The table below lists the change in volume per atom, substitution energy and distance to the site's neighbours of 9 antimony-doped crystals that contain tin, all calculated with PBE in VASP.

<table>
<tr><th>crystal</th><th>crystal structure</th><th>defect</th><th>change in volume (%)</th><th>substitution energy (eV)</th><th>mean distance to neighbours (Å)</th></tr>
<tr><td>MgCu4Sn</td><td>F-43m</td><td>Sb-doped, cell of 24 atoms</td><td>0.45</td><td>0.20</td><td>2.992</td></tr>
<tr><td>AuSn2</td><td>Pbca</td><td>Sb-doped, cell of 24 atoms</td><td>−0.03</td><td>0.07</td><td>2.867</td></tr>
<tr><td>Mg2SnPCl3</td><td>P4/mmm</td><td>Sb-doped, cell of 28 atoms</td><td>−0.51</td><td>1.15</td><td>2.749</td></tr>
<tr><td>SiSn</td><td>P3m1</td><td>Sb-doped, cell of 24 atoms</td><td>0.48</td><td>0.61</td><td>2.668</td></tr>
<tr><td>Si7Sn</td><td>R3</td><td>Sb-doped, cell of 32 atoms</td><td>0.02</td><td>0.27</td><td>2.646</td></tr>
<tr><td>Si3Ge4Sn</td><td>Amm2</td><td>Sb-doped, −2% biaxial strain in the (001) plane, cell of 32 atoms</td><td>0.42</td><td>0.45</td><td>2.631</td></tr>
<tr><td>FeCu2SnS4</td><td>Fmm2</td><td>Sb-doped, cell of 32 atoms</td><td>0.69</td><td>0.87</td><td>2.594</td></tr>
<tr><td>Ba2TaSnO6</td><td>P4/mmm</td><td>Sb-doped, cell of 40 atoms</td><td>1.08</td><td>0.89</td><td>2.218</td></tr>
<tr><td>SnSiO4</td><td>C222_1</td><td>Sb-doped, cell of 24 atoms</td><td>1.23</td><td>1.31</td><td>2.004</td></tr>
</table>

The largest distance to the site's neighbours belongs to Sb-doped MgCu4Sn and the smallest distance to the site's neighbours to Sb-doped SnSiO4, with 2.992 Å and 2.004 Å respectively. There is a general tendency for a larger distance to the site's neighbours to come with a smaller change in volume per atom, with some exceptions. An exception to this trend shows up with Sb-doped MgCu4Sn and Sb-doped Mg2SnPCl3. Although Sb-doped MgCu4Sn has the larger distance to the site's neighbours of the two (2.992 Å against 2.749 Å), its change in volume per atom is larger, at 0.45 % against −0.51 %. Sb-doped SiSn does not follow the tendency either. Its distance to the site's neighbours of 2.668 Å is larger than the 2.631 Å of Sb-doped Si3Ge4Sn, while its change in volume per atom of 0.48 % is larger than that of Sb-doped Si3Ge4Sn, which is 0.42 %.

The defects are neutral, and their energies refer to atoms exchanged with the pure elements.